The table lists the change in volume per atom, substitution energy and distance to the site's neighbours of 9 gold-doped crystals. We calculate all values with HSE06 in the unnamed plane-wave code.

\begin{tabular}{lrrrrr}
\hline
crystal & crystal structure & defect & change in volume (\%) & substitution energy (eV) & mean distance to neighbours (Å) \\
\hline
AlRu & CsCl type & Au-doped, cell of 32 atoms & 1.13 & 3.1 & 2.5953 \\
Ag2SiTe3 & Cmc2\_1 & Au-doped, cell of 36 atoms & -0.39 & 0.3 & 2.7556 \\
TiPt3 & P6\_3/mmc & Au-doped, cell of 32 atoms & 0.50 & 1.2 & 2.7877 \\
In & I4/mmm & Au-doped, cell of 32 atoms & -1.25 & 0.0 & 3.2515 \\
TiO2 & I4\_1/amd & Au-doped, cell of 30 atoms & 2.20 & 12.4 & 2.0355 \\
Ca3Ag3SbAs2 & P-62m & Au-doped, cell of 54 atoms & -0.15 & -0.1 & 3.1843 \\
AlCuPt2 & P4/mmm & Au-doped, cell of 32 atoms & 1.48 & 0.8 & 2.7632 \\
In2Ag & I4/mcm & Au-doped, cell of 24 atoms & -0.25 & -0.4 & 2.9391 \\
Ru & hcp & Au-doped, cell of 36 atoms & 0.76 & 1.4 & 2.7146 \\
\hline
\end{tabular}

As a rule, the table shows a smaller distance to the site's neighbours for crystals whose substitution energy is higher. Au-doped TiPt3 does not follow this trend. Its substitution energy is higher than that of Au-doped Ag2SiTe3 (1.2 eV against 0.3 eV), but its distance to the site's neighbours is larger (2.7877 Å against 2.7556 Å). The same happens with Au-doped In and Au-doped In2Ag. Au-doped In has the higher substitution energy, at 0.0 eV compared with −0.4 eV for Au-doped In2Ag, but its distance to the site's neighbours is larger, at 3.2515 Å against 2.9391 Å. Of all the crystals here, Au-doped In shows the largest distance to the site's neighbours, at 3.2515 Å, while Au-doped TiO2 shows the smallest distance to the site's neighbours, at 2.0355 Å. These energies describe neutral defects, with atoms exchanged with the pure elements.